## Minimum direct gap and electron affinity for a set of films with (10-10) faces

The following table gathers 9 films with (10-10) faces, together with their minimum direct gap and electron affinity as calculated at the PBE level in VASP. The structures entering these calculations come from an earlier relaxation with PBEsol.

```
crystal          crystal structure                     film  minimum direct gap (eV)  electron affinity (eV)
AlIn3N4(10-10)                   –  12 Å, Al at the surface                     0.50                    4.66
CdS(10-10)               NiAs type                    9.9 Å                     0.75                    4.94
HgS(10-10)                  P6_3mc                    3.6 Å                     0.84                    4.20
SiGe3(10-10)                P6_3mc          6.9 Å, H-capped                     1.11                    3.50
Zn3TeSe2(10-10)                  –  10 Å, Te at the surface                     1.16                    3.64
PtTe2(10-10)             CdI2 type                    3.5 Å                     1.25                    4.19
AgCl(10-10)               wurtzite                   14.5 Å                     1.50                    4.85
ZnSe(10-10)               wurtzite                    3.4 Å                     2.31                    3.34
MgO(10-10)                       –  12 Å, Mg at the surface                     3.14                    2.16
```

- Crystals with a larger electron affinity tend to have a smaller minimum direct gap.
- Contrary to this tendency, AgCl(10-10) has a larger electron affinity than SiGe3(10-10) (4.85 eV against 3.50 eV), while its minimum direct gap is larger (1.50 eV against 1.11 eV).
- The minimum direct gap ranges from 0.50 eV for AlIn3N4(10-10) up to 3.14 eV for MgO(10-10).